The Fermi velocity, density of states near the Fermi level and volume per atom of crystals of space group P4/nmm

Here are 6 crystals of space group P4/nmm, each with its Fermi velocity, density of states near the Fermi level and volume per atom as calculated using PBE in the unnamed plane-wave code.

| crystal | mean Fermi velocity (×10⁵ m/s) | DOS within 0.2 eV of the Fermi level (states/eV per atom) | volume per atom (Å³) |
|---|---|---|---|
| TiAl | 3.226 | 0.96 | 16.55 |
| GaBi | 6.406 | 0.32 | 27.57 |
| TiAg | 4.022 | 0.59 | 17.23 |
| TiCu | 3.781 | 0.62 | 14.44 |
| TiRu | 3.258 | 0.82 | 15.18 |
| TiCo | 2.214 | 1.03 | 13.65 |

Where the volume per atom is larger, the Fermi velocity is usually higher as well. One pair that breaks the pattern is TiAl and TiCu. Although TiAl has a larger volume per atom (16.55 Å³, compared with 14.44 Å³ for TiCu), its Fermi velocity is lower (3.226 ×10⁵ m/s, compared with 3.781 ×10⁵ m/s). For volume per atom, GaBi sits at the upper end of the table with 27.57 Å³ and TiCo at the lower end with 13.65 Å³.